**Crystals that contain copper: volume per atom, band gap and density**

The volume per atom, band gap and density shown here were calculated for 9 crystals that contain copper with the unnamed code at the r2SCAN+D4 level. Unlike the other values, the mean atomic mass comes directly from the formula.

```
crystal,volume per atom (Å³),band gap (eV),density (g/cm³),mean atomic mass (u)
Al3Cu2 (P-3m1),14.370,0.0,4.81,42
Cu3AsSe4 (P-43m),21.147,0.0,5.71,73
SrCu2O3 (Pmmn),13.041,0.0,5.58,44
Ba4Cu2S3O3 (Cm),21.627,0.3,5.25,68
InCuSe2 (P6_3/mmc),26.047,0.6,5.36,84
InCuO2 (P6_3/mmc),13.557,0.7,6.44,53
Cu4SO (P-43m),15.638,1.4,5.35,50
CuHClF (R3m),16.903,1.5,2.92,30
Cu8Se3O (F-43m),20.173,1.5,5.22,63
```

InCuSe2 has the largest volume per atom in the table (26.047 Å³), and SrCu2O3 has the smallest volume per atom (13.041 Å³). For most crystals, the higher the mean atomic mass, the larger the volume per atom. The trend does not always hold. InCuO2 has a higher mean atomic mass than CuHClF (53 u against 30 u), yet its volume per atom is smaller: 13.557 Å³ compared with 16.903 Å³. Crystals that contain selenium, 3 in number, average 22.456 Å³ in volume per atom, compared with 15.856 Å³ for the rest.